### Films with (100) faces and their calculated minimum direct gap and mean nearest-neighbour distance

Gathered in the table are 17 films with (100) faces, together with their minimum direct gap and mean nearest-neighbour distance as calculated with the unnamed code using r2SCAN.

| crystal | crystal structure | film | minimum direct gap (eV) | mean nearest-neighbour distance (Å) |
|---|---|---|---|---|
| AlGa2N3(100) | Imm2 | 7.9 Å | 2.357 | 1.8635 |
| Sr3SiO(100) | Pnma | 14.1 Å | 0.268 | 2.6437 |
| GaAg2BS4(100) | I-4 | 5.5 Å | 1.937 | 2.0936 |
| Sr2ZrTiO6(100) | I4/m | 8.5 Å | 3.360 | 2.0463 |
| Ta2O5(100) | Cmmm | 9.7 Å | 2.872 | 1.9162 |
| YSc4N5(100) | C2/m | 9.4 Å | 0.934 | 2.0967 |
| Mg2ZnCdSe4(100) | I-42m | 5.9 Å | 1.156 | 2.3975 |
| SrCl2(100) | Pnnm | 16.5 Å | 5.731 | 2.8662 |
| Ba2ZrO4(100) | I4/mmm | 8.3 Å | 3.311 | 2.2245 |
| LiInO2(100) | I4_1/amd | 8.7 Å | 2.579 | 2.1323 |
| Sr5TeSe4(100) | I4/m | 14.9 Å | 2.573 | 3.0723 |
| Mg2ZnCd2S5(100) | Imm2 | 6.0 Å | 2.515 | 2.3949 |
| ZrTiO4(100) | Pmma | 9.7 Å | 3.090 | 1.9414 |
| InAgSe2(100) | P4/nmm | 7.8 Å | 0.621 | 2.6243 |
| V2O5(100) | Pmmn | 5.3 Å | 2.862 | 1.6634 |
| MgZn3O4(100) | – | 11 Å, Mg at the surface | 1.814 | 1.9008 |
| Mg2InCuS4(100) | I-42m | 8.4 Å | 1.508 | 2.3865 |

Knowing the minimum direct gap of a crystal in this set says little about its mean nearest-neighbour distance, since the two vary without any evident pattern. Although the minimum direct gaps of LiInO2(100) (2.579 eV) and Sr5TeSe4(100) (2.573 eV) are almost equal, their mean nearest-neighbour distances differ markedly, at 2.1323 Å and 3.0723 Å.